I calculated the change in volume per atom and substitution energy of 7 bromine-doped crystals with SevenNet-l3i5+D3(BJ), using SevenNet 0.13.0, and put the results in the table below.

```
crystal,crystal structure,defect,change in volume (%),substitution energy (eV)
SnSeS,P3m1,"Br-doped, cell of 27 atoms",3.071,-0.69
Hf2Se3S,P3m1,"Br-doped, cell of 24 atoms",1.408,0.10
BiSb3Te3Se3,R3m,"Br-doped, cell of 30 atoms",1.333,-0.39
W3MoS8,Pmm2,"Br-doped, cell of 24 atoms",1.095,0.84
Cs4ZnCl6,Im-3m,"Br-doped, cell of 33 atoms",0.993,0.18
Mo2Te3Se,P3m1,"Br-doped, cell of 24 atoms",0.962,0.29
MoS2,P6_3/mmc,"Br-doped, +0.75% biaxial strain in the (0001) plane, cell of 24 atoms",0.945,0.62
```

The change in volume per atom ranges from 0.945 % for Br-doped MoS2 up to 3.071 % for Br-doped SnSeS. Crystals with a higher substitution energy mostly have a smaller change in volume per atom, though not in every case. It doesn't hold for every pair. For Br-doped W3MoS8 I get a substitution energy of 0.84 eV and a change in volume per atom of 1.095 %, for Br-doped Mo2Te3Se a substitution energy of 0.29 eV and a change in volume per atom of 0.962 %, so Br-doped W3MoS8 has the higher substitution energy but its change in volume per atom is larger. Taking only the 3 crystals that contain molybdenum, the average change in volume per atom is 1.001 %. The remaining crystals average 1.701 %. These are neutral defects. Their energies are for atoms exchanged with the pure elements.